This table covers 10 point defects in crystals that contain arsenic. For each, it gives the outward shift of the neighbours and defect formation energy, calculated with PBEsol in VASP.

| crystal | crystal structure | defect | mean outward shift of neighbours (Å) | defect formation energy (eV) |
|---|---|---|---|---|
| GaIn3As2P2 | Pm | In-on-Ga antisite, cell of 32 atoms | 0.14 | 0.1 |
| Al3InSb2As2 | Pmm2 | In-on-As antisite (next to 2 Al and 2 In), cell of 32 atoms | 0.13 | 2.1 |
| LaAs | rock salt | La vacancy, cell of 53 atoms | 0.09 | 3.8 |
| Al3GaSb3As | R3m | Al-on-As antisite, cell of 32 atoms | 0.05 | 2.7 |
| Ga6Sb3AsP2 | P3m1 | Ga-on-P antisite (site 1 of 2), cell of 36 atoms | 0.02 | 1.7 |
| Ti2AlPt2As | Pmn2_1 | Al-on-Ti antisite (next to 2 Al, 3 As, 6 Pt and 4 Ti), cell of 24 atoms | 0.01 | 2.0 |
| In4Sb3As | P-43m | As-on-In antisite, cell of 32 atoms | −0.04 | 1.3 |
| Ga6AsN5 | P3m1 | N vacancy (site 4 of 5), cell of 35 atoms | −0.09 | 3.7 |
| Al2SbAs | R3m | Al-on-Sb antisite, cell of 28 atoms | −0.09 | 2.4 |
| In2AsP | I-42d | P-on-In antisite, cell of 32 atoms | −0.15 | 2.1 |

Here, knowing the defect formation energy says little about the outward shift of the neighbours. For the 4 crystals that contain indium, the defect formation energy averages 1.4 eV. The remaining crystals average 2.7 eV. The highest defect formation energy in the table belongs to the La vacancy in LaAs (3.8 eV). The lowest defect formation energy belongs to the In-on-Ga antisite in GaIn3As2P2 (0.1 eV).

Only neutral defects are considered. The pure elements serve as the reservoirs for exchanged atoms.